Change in volume per atom, distance to the site's neighbours and density of states near the Fermi level of point defects in crystals that contain platinum

For 19 point defects in crystals that contain platinum, the change in volume per atom, distance to the site's neighbours and density of states near the Fermi level were calculated with PBE using VASP, and the results are given below.

| crystal | crystal structure | defect | change in volume (%) | mean distance to neighbours (Å) | DOS within 0.4 eV of the Fermi level (states/eV per atom) |
|---|---|---|---|---|---|
| Pt4SiGe | C2/m | In-doped, cell of 24 atoms | 3.22 | 2.69 | 0.3 |
| Pt4Si3Ge | Pm | 16.7% In | 3.57 | 2.79 | 0.3 |
| PtIr6 | R-3m | 4.17% In | 1.15 | 2.79 | 1.1 |
| Ni3PtSi4 | Pm | 8.33% Co, −1.2% biaxial strain in the (010) plane | -0.25 | 2.48 | 0.3 |
| Zr2TiPtSi4 | Pm | 25% Zn | -1.40 | 2.69 | 0.5 |
| VNiPt | Imm2 | 20% Li | 0.50 | 2.68 | 0.8 |
| CaPt2 | cubic Laves | Sc-doped, cell of 24 atoms | -0.93 | 3.19 | 0.6 |
| NbAl3Pt2 | Pmc2_1 | 12.5% Pd | 0.04 | 2.76 | 0.5 |
| Zn2Pt | antifluorite | Ni-doped, cell of 24 atoms | -1.67 | 2.49 | 0.3 |
| LaPt2Si2 | P4/nmm | 12.5% Pd | 0.02 | 2.54 | 0.5 |
| Li2PtOsO6 | R-3 | V-doped, cell of 40 atoms | -1.38 | 1.89 | 0.3 |
| BaPtP | P2_13 | K-doped, cell of 24 atoms | -0.47 | 3.69 | 0.4 |
| Ti2NiPtSi4 | Pm | 12.5% Bi | 7.02 | 2.87 | 0.6 |
| SrPt2 | cubic Laves | Au-doped, cell of 24 atoms | 0.83 | 2.82 | 0.6 |
| PtIrSi2 | P2_1/m | 12.5% Ga | 0.87 | 2.58 | 0.2 |
| Au3Pt3Mo2 | P4mm | 8.33% Zn | -0.51 | 2.83 | 1.5 |
| Pt4Ir | I4/m | 25% Ga | -0.77 | 2.78 | 1.0 |
| PdPtSi | half-Heusler | Au-doped, cell of 24 atoms | 1.05 | 2.54 | 0.4 |
| PdPtSi2 | Pmc2_1 | 12.5% Sn, +2.4% biaxial strain in the (010) plane | 2.63 | 2.78 | 0.3 |

Of all entries, Ti2NiPtSi4 with 12.5% Bi has the largest change in volume per atom (7.02 %) and Ni-doped Zn2Pt the smallest (-1.67 %). The change in volume per atom and the distance to the site's neighbours show no clear relation in this table. Although their changes in volume per atom are close (-1.40 % for Zr2TiPtSi4 with 25% Zn, -1.38 % for V-doped Li2PtOsO6), the distance to the site's neighbours of Zr2TiPtSi4 with 25% Zn is 2.69 Å and that of V-doped Li2PtOsO6 is 1.89 Å.